**Comparing change in volume per atom and substitution energy across indium-doped crystals**

To get a feel for how such data can be read, we start from a table of 10 indium-doped crystals. Their change in volume per atom and substitution energy were calculated with r2SCAN in VASP 6.6.1.

| crystal | crystal structure | defect | change in volume (%) | substitution energy (eV) |
|---|---|---|---|---|
| ScTe | NiAs type | In-doped, cell of 36 atoms | 1.89 | 2.18 |
| TiAg | P4/nmm | In-doped, cell of 32 atoms | 0.78 | -0.22 |
| Mg2Pb | antifluorite | In-doped, cell of 24 atoms | 1.69 | 0.88 |
| TiMoN2 | P3m1 | In-doped, cell of 32 atoms | 2.14 | 3.35 |
| MgCd2S3 | P6_3mc | In-doped, cell of 36 atoms | 1.01 | 1.19 |
| Ni3Pb2S2 | R-3m | In-doped, cell of 28 atoms | -0.93 | -0.36 |
| BaZnSbF | P4/nmm | In-doped, cell of 32 atoms | 1.56 | 0.29 |
| Al3Pt2 | P-3m1 | In-doped, cell of 30 atoms | 1.49 | 1.13 |
| SiGe3O8 | C2 | In-doped, cell of 24 atoms | 4.58 | 3.50 |
| Si3Sn2C | P3m1 | In-doped, cell of 24 atoms | 1.55 | 0.69 |

Reading down the column, we find that the change in volume per atom is largest for In-doped SiGe3O8, at 4.58 %, and smallest for In-doped Ni3Pb2S2, at -0.93 %. There is a clear trend between the change in volume per atom and the substitution energy. On the whole, the crystals with a larger change in volume per atom also show a higher substitution energy. An exception can be found in In-doped BaZnSbF and In-doped MgCd2S3. With 1.56 %, In-doped BaZnSbF has a larger change in volume per atom than In-doped MgCd2S3 with 1.01 %, yet its substitution energy (0.29 eV) is lower than the substitution energy of In-doped MgCd2S3 (1.19 eV). The defect energies shown are for neutral defects, with atoms exchanged with the pure elements.